**Overview of the calculated Young's modulus, elastic constant C11, elastic constant C33 and transverse speed of sound of crystals of space group I4/mmm**

For 12 crystals of space group I4/mmm, the Young's modulus, elastic constant C11, elastic constant C33 and transverse speed of sound were calculated with PET-OMat-S using UPET, and the results are given in the table.

<table>
<tr><th>crystal</th><th>Young's modulus (GPa)</th><th>C11 (GPa)</th><th>C33 (GPa)</th><th>transverse speed of sound (km/s)</th></tr>
<tr><td>Ta8Cr</td><td>111</td><td>253.68</td><td>258.58</td><td>1.588</td></tr>
<tr><td>Ti4CN3</td><td>432</td><td>534.92</td><td>494.71</td><td>5.813</td></tr>
<tr><td>ZnPb2Te2Se</td><td>36</td><td>44.30</td><td>52.16</td><td>1.438</td></tr>
<tr><td>Hf4NbN5</td><td>332</td><td>435.30</td><td>500.40</td><td>3.195</td></tr>
<tr><td>CuPdSn</td><td>93</td><td>137.53</td><td>132.07</td><td>1.928</td></tr>
<tr><td>LuFe2B2C</td><td>216</td><td>268.05</td><td>380.89</td><td>3.178</td></tr>
<tr><td>BaMnPb2</td><td>27</td><td>47.37</td><td>32.48</td><td>1.175</td></tr>
<tr><td>BaGa2B2</td><td>100</td><td>139.34</td><td>66.86</td><td>2.687</td></tr>
<tr><td>Ta2NbC3</td><td>441</td><td>531.13</td><td>615.40</td><td>3.819</td></tr>
<tr><td>Hf2VN3</td><td>331</td><td>447.92</td><td>475.22</td><td>3.382</td></tr>
<tr><td>Mn3Fe2</td><td>188</td><td>231.17</td><td>219.31</td><td>2.929</td></tr>
<tr><td>TaGa3</td><td>186</td><td>218.57</td><td>232.96</td><td>2.701</td></tr>
</table>

Crystals with a higher transverse speed of sound tend to have a higher Young's modulus as well. An exception to this tendency is provided by Ti4CN3 and Ta2NbC3: Ti4CN3 has the higher transverse speed of sound of the two (5.813 km/s against 3.819 km/s), yet its Young's modulus (432 GPa) is lower than that of Ta2NbC3 (441 GPa). The transverse speed of sound is highest for Ti4CN3 (5.813 km/s) and lowest for BaMnPb2 (1.175 km/s).